The table below collects the energy above the bulk, net spin moment per atom and mean nearest-neighbour distance for 9 sheets that contain vanadium. Every value comes from a PBE+D3(BJ) calculation carried out in VASP.

```
crystal	form	energy above the bulk (J/m²)	net moment per atom (μB)	mean nearest-neighbour distance (Å)
VCl3	single layer	0.2	0.500	2.371
VBrClO	2 layers	0.3	0.250	2.134
VAgP2Se6	single layer	0.4	0.200	2.312
ScVTe10	single layer	0.4	0.065	2.831
VOF	2 layers	0.4	0.667	1.965
HfVS4	single layer	0.5	0.170	2.418
NbVAs2Br2	2 layers	0.6	0.208	2.533
VPtSe3S	single layer	0.6	0.153	2.420
VAsBr	2 layers	0.7	0.194	2.514
```

A larger net spin moment per atom mostly goes together with a smaller mean nearest-neighbour distance in this set, with some exceptions. An example that runs the other way is NbVAs2Br2, whose net spin moment per atom of 0.208 μB is larger than the 0.170 μB of HfVS4, while its mean nearest-neighbour distance, 2.533 Å, is larger than the 2.418 Å found for HfVS4. The net spin moment per atom ranges from 0.065 μB for ScVTe10 up to 0.667 μB for VOF.